This entry collects 7 point defects in crystals that contain sodium. For each one, the maximum atomic spin moment and gap between filled and empty levels were calculated with PBE0@PBE, and the runs were done in GPAW 26.7.0. Be aware that the structures were not relaxed with the same method. The relaxation was done earlier with PBE.

```
crystal   crystal structure                                                                      defect  max. spin moment of an atom (μB)  gap between filled and empty levels (eV)
NaLiC2                   C2                                   C vacancy (site 3 of 3), cell of 23 atoms                               0.5                                     2.564
K2NaCl3               P-3m1                                                  Cd-doped, cell of 24 atoms                               0.3                                     1.593
NaAlO2                 R-3m                                            H interstitial, cell of 53 atoms                               0.2                                     3.967
Na3Ag2F5               Immm                                                                       10% O                               0.2                                     1.769
Na3ICl2               P-3m1  H interstitial, +2.4% biaxial strain in the (0001) plane, cell of 25 atoms                               0.2                                     3.159
Na2CO3                 C2/m                                                   B-doped, cell of 48 atoms                               0.2                                     1.797
Na5AuSO2             P4/mmm                                                  Pb-doped, cell of 36 atoms                               0.1                                     1.744
```

The maximum atomic spin moment does not appear to depend in any clear way on the gap between filled and empty levels for these crystals. At 3.967 eV, the H interstitial in NaAlO2 tops the table in gap between filled and empty levels, while Cd-doped K2NaCl3 sits at the bottom with 1.593 eV.